Calculated band gap, static permittivity and refractive index of crystals that contain hydrogen

For 7 crystals that contain hydrogen, the band gap, static permittivity and refractive index listed here were obtained from calculations with PBE, carried out in VASP 6.6.1.

```
crystal            band gap (eV)  static relative permittivity  long-wavelength refractive index
Cs2SnH6O6 (R-3)            3.507                             7                               1.7
SrHCl (P4/nmm)             4.027                            10                               1.9
BaHBr (P4/nmm)             3.208                            10                               2.0
Sr4H4BrCl3 (I4mm)          4.080                            10                               1.9
SrHBr (P4/nmm)             3.825                            10                               2.0
Li2PtH4 (I4/mmm)           1.888                            10                               2.2
Li4PH (I4_1/a)             1.192                            16                               2.5
```

At the upper end of the range in band gap stands Sr4H4BrCl3, with 4.080 eV. At the lower end stands Li4PH, with 1.192 eV. The band gap generally decreases as the refractive index increases. Where the refractive index is higher, the band gap is for the most part smaller. The tendency does not hold for SrHCl and Cs2SnH6O6. With a refractive index of 1.9, SrHCl lies above Cs2SnH6O6 at 1.7, yet the band gap of SrHCl is larger, with 4.027 eV against 3.507 eV. It is common for PBE to give band gaps smaller than measured ones.